# Mean nearest-neighbour distance, Young's modulus and maximum zone-centre phonon frequency without LO shift across a set of crystals that contain strontium

For this exercise we calculated the mean nearest-neighbour distance, Young's modulus and maximum zone-centre phonon frequency without LO shift of 9 crystals that contain strontium with LDA, using the unnamed plane-wave code, and collected the results in the table. Keep in mind that these calculations say nothing about whether every one of these crystals can actually be made. Some are known only from calculations.

```
crystal     structure  mean nearest-neighbour distance (Å)  Young's modulus (GPa)  max. phonon at Γ, no LO shift (cm⁻¹)
Sr2TiNbO6      P4/mmm                                 2.12                  277.8                                778.81
BaSrNb2O6       Fm-3m                                 2.17                  249.5                                765.09
BaSrTiSnO6       Pmm2                                 2.09                  245.9                                786.79
SrSn2PbO6      P4/mmm                                 2.18                  244.3                                764.83
SrCaSn2O6      P4/mmm                                 2.16                  237.5                                816.79
Sr2TiBiO6      P4/mmm                                 2.14                  202.5                                777.05
SrBiClO2         Cmcm                                 2.43                   57.3                                572.76
SrSeS              Cc                                 2.52                   53.2                                320.59
Sr4ICl7            Pm                                 2.92                   44.9                                231.99
```

Crystals with a higher Young's modulus mostly have a smaller mean nearest-neighbour distance, although this is a tendency rather than a strict rule. The tendency does not hold for BaSrNb2O6 and Sr2TiBiO6. The Young's modulus of BaSrNb2O6 is higher, 249.5 GPa against 202.5 GPa, but its mean nearest-neighbour distance, 2.17 Å, is larger than that of Sr2TiBiO6, 2.14 Å. Split the table into the 3 crystals that contain tin and the rest. The mean Young's modulus is 242.6 GPa in the first group and 147.5 GPa in the second.